Computed isotopically pure lattice thermal conductivity at 300 K and formation energy for crystals of space group I-42d

Calculations with PBEsol, carried out in GPAW 26.7.0, provide the isotopically pure lattice thermal conductivity at 300 K and formation energy of the 6 crystals of space group I-42d listed in the table below.

| crystal | lattice thermal conductivity at 300 K, single isotopes (W/(m K)) | formation energy (eV/atom) |
|---|---|---|
| GaAlAs2 | 33.64 | -0.367 |
| SiO2 | 10.38 | -2.772 |
| GaCuSe2 | 9.28 | -0.462 |
| SiSe2 | 4.91 | -0.403 |
| GeS2 | 4.78 | -0.347 |
| GeSe2 | 1.96 | -0.229 |

- On the whole, the isotopically pure lattice thermal conductivity at 300 K is lower where the formation energy is higher.
- The tendency does not hold for GaAlAs2 and GaCuSe2. The formation energy is -0.367 eV/atom for GaAlAs2 and -0.462 eV/atom for GaCuSe2, but the isotopically pure lattice thermal conductivity at 300 K of GaAlAs2, 33.64 W/(m K), is higher than the 9.28 W/(m K) of GaCuSe2.
- Of the crystals in the table, GeSe2 has the highest formation energy (-0.229 eV/atom) and SiO2 the lowest (-2.772 eV/atom).